### Density and volume per atom of crystals of three elements

Take 12 crystals of three elements. Their density and volume per atom were worked out with PBE in SIESTA 5.4.2, and that is what the table shows. Unlike the other columns, the mean atomic mass follows from the formula alone.

```
crystal,density (g/cm³),mean atomic mass (u),volume per atom (Å³)
BaAg2S2 (P-3m1),5.61,83.44,24.7
Ta2Nb3P5 (P-6m2),8.23,79.55,16.0
Na2HgO2 (I4/mmm),5.81,55.71,15.9
Zn2AgPd (P2/m),9.26,86.26,15.5
TiTaCu2 (Heusler),9.97,88.98,14.8
W2MoSi6 (C222),8.54,70.24,13.7
ZnSnN2 (P-6m2),6.51,53.03,13.5
ScTaO4 (Cmc2_1),6.17,48.32,13.0
Ni4SiSn (P-6m2),8.30,63.59,12.7
ScCuF4 (R-3m),4.21,30.75,12.1
Mn2NiSi (F-43m),7.12,49.16,11.5
AlGaO3 (C2/m),4.60,28.94,10.5
```

The volume per atom and the mean atomic mass go the same way on the whole, in that the larger the one, the higher the other, as a rule rather than without fail. An exception is Ta2Nb3P5: its volume per atom is larger than that of TiTaCu2 (16.0 Å³ against 14.8 Å³), yet its mean atomic mass is lower (79.55 u against 88.98 u). Likewise, if you compare Na2HgO2 with W2MoSi6, you find that the volume per atom of Na2HgO2 is larger, at 15.9 Å³ versus 13.7 Å³, but the mean atomic mass of Na2HgO2 (55.71 u) is lower than that of W2MoSi6 (70.24 u). Of all the crystals here, the volume per atom is largest for BaAg2S2 (24.7 Å³) and smallest for AlGaO3 (10.5 Å³).